We calculated the formation energy and bulk modulus of 19 crystals that contain phosphorus. The method was PBE, and the program was VASP.

| crystal | structure | formation energy (eV/atom) | bulk modulus (GPa) |
|---|---|---|---|
| BaIn2SbP | P6_3mc | −0.51 | 37 |
| Sr4P2O | I4/mmm | −1.55 | 50 |
| Ga2InP3 | P6_3mc | −0.32 | 68 |
| Sr2PH | P4/mmm | −0.82 | 39 |
| Ga6P5N | P31m | −0.36 | 85 |
| Al3As2P | Cmc2_1 | −0.53 | 72 |
| Al2PN | Pmc2_1 | −0.83 | 122 |
| Ca4AsPI2 | C2/m | −1.46 | 32 |
| Ga4AsP3 | P-43m | −0.40 | 72 |
| Li4ZnCd3P4 | P-43m | −0.49 | 56 |
| CaLiAlP2 | Pmmm | −0.27 | 40 |
| Al3P2N | I-4m2 | −0.66 | 104 |
| GaP | R-3m | −0.29 | 69 |
| In2SbP | Pmn2_1 | −0.15 | 46 |
| OsP2 | Pnnm | −0.54 | 212 |
| B4P3N | Pm-3m | 0.90 | 182 |
| Al3P2N | P3m1 | −0.59 | 97 |
| Al3InSbAs2P | Pmm2 | −0.35 | 60 |
| GaP | WC type | 0.12 | 73 |

The formation energy of B4P3N is the highest in this set, at 0.90 eV/atom. At the other end, Sr4P2O has a formation energy of −1.55 eV/atom. Within this set, the bulk modulus does not follow the formation energy in any evident way.